# Computed band gap and effective hole mass for a set of crystals of four elements

For 6 crystals of four elements, the band gap and effective hole mass were determined by calculation. The method was r2SCAN+D3(BJ) and the code was VASP 6.6.1. All structures had been optimised with r2SCAN before the present calculations. Values of the mean atomic mass are derived from the formula rather than from the calculations.

```
crystal       structure  band gap (eV)  mean atomic mass (u)  hole mass (mₑ)
Cu2HgSiTe4         Aem2            0.4                108.27           0.147
Cu2HgSiTe4         Ama2            0.3                108.27           0.140
Al5SbAs3P            Cm            1.1                 51.24           0.345
AlGa5Sb2As4          P1            0.7                 76.57           0.115
Al3Ga3Sb2As4         Cm            1.1                 69.44           0.174
Al4SbAs2P          P3m1            0.9                 51.31           0.289
```

A larger band gap is, for the most part, accompanied by a lower mean atomic mass. Al3Ga3Sb2As4 and Al4SbAs2P run counter to this tendency. The band gap of Al3Ga3Sb2As4 (1.1 eV) exceeds that of Al4SbAs2P (0.9 eV), whereas the mean atomic mass of Al3Ga3Sb2As4 (69.44 u) is higher than that of Al4SbAs2P (51.31 u).